Here 19 crystals that contain nitrogen are listed with densities of states near the Fermi level. These values were calculated in Quantum ESPRESSO 7.5 with PBE. The structures used here come from an earlier relaxation with LDA. No calculation enters the mean atomic mass. It is fixed by the composition.

| crystal | DOS within 0.2 eV of the Fermi level (states/eV per atom) | mean atomic mass (u) |
|---|---|---|
| Al2Ga2PN3 (Pmm2) | 0.04 | 33.3 |
| In4As3N (Pmm2) | 0.05 | 87.3 |
| TaNbN2 (P-6m2) | 0.07 | 75.5 |
| Al2In2PN3 (Pmm2) | 0.08 | 44.6 |
| Al2B2PN3 (Pmm2) | 0.17 | 18.6 |
| Hf3CN2 (P-3m1) | 0.26 | 95.9 |
| Ga4Sb3N (Amm2) | 0.27 | 82.3 |
| In4Sb3N (Amm2) | 0.29 | 104.8 |
| HfW2MoN2 (P4mm) | 0.32 | 111.7 |
| ZrHfTaN3 (P3m1) | 0.33 | 82.1 |
| HfCrW2N2 (P4mm) | 0.34 | 104.4 |
| HfTiTaN3 (P3m1) | 0.37 | 74.9 |
| LaNiBN (P4/nmm) | 0.39 | 55.6 |
| NbCrMo2N4 (P-3m1) | 0.43 | 49.1 |
| TiNbN2 (I4_1/amd) | 0.44 | 42.2 |
| CrWMo2N4 (P-3m1) | 0.46 | 60.5 |
| VCrMo2N4 (P-3m1) | 0.50 | 43.9 |
| Ti3MoN2 (Imm2) | 0.66 | 44.6 |
| Mn6ZnAuN2 (P4/mmm) | 0.73 | 62.0 |

The density of states near the Fermi level ranges from 0.04 states/eV per atom for Al2Ga2PN3 to 0.73 states/eV per atom for Mn6ZnAuN2. Sorting the table by the mean atomic mass does not bring the densities of states near the Fermi level into any clear order. The mean density of states near the Fermi level is 0.10 states/eV per atom for crystals that contain phosphorus. There are 3 of them. The remaining crystals average 0.37 states/eV per atom.